For 17 crystals of three elements, the estimated Vickers hardness, linear thermal expansion coefficient at 300 K and entropy at 298 K were calculated with PBEsol using VASP. The results are collected in the following table.

```
crystal,estimated Vickers hardness (GPa),linear thermal expansion at 300 K (×10⁻⁶/K),entropy at 298 K (J/(K·mol of atoms))
AlB3N4 (Cm),33.38,3,5.8
Al3AsP2 (Imm2),6.59,3,23.4
Al2GaP3 (P3m1),7.25,3,23.0
Al2InN3 (P3m1),12.87,3,14.7
AlIn4Sb5 (I-4m2),3.25,4,43.0
B2PN (P3m1),28.81,4,8.1
In4SbP3 (I-42m),4.32,4,35.7
B4As3N (P-43m),22.38,4,13.4
Al2PN (P3m1),8.38,5,17.3
AlIn3As4 (P-43m),4.43,5,36.2
AlInAs2 (R3m),4.84,5,33.2
In3Sb2P (Imm2),3.56,5,40.6
In2PN (R3m),4.71,5,28.7
Ga3AlAs4 (P-43m),6.34,5,31.7
AlGa3Sb4 (P-43m),4.62,6,37.3
Ga4AsN3 (P-43m),10.96,6,21.7
Ga4As3N (P-43m),6.62,6,30.5
```

Among the entries, AlB3N4 has the highest estimated Vickers hardness, at 33.38 GPa, and AlIn4Sb5 has the lowest estimated Vickers hardness, at 3.25 GPa. As a rule, though not without exceptions, a higher entropy at 298 K is accompanied by a lower estimated Vickers hardness. A counterexample is provided by Ga3AlAs4 and In2PN. The former has the higher entropy at 298 K, 31.7 J/(K·mol of atoms) as opposed to 28.7 J/(K·mol of atoms), but the higher estimated Vickers hardness, 6.34 GPa as opposed to 4.71 GPa.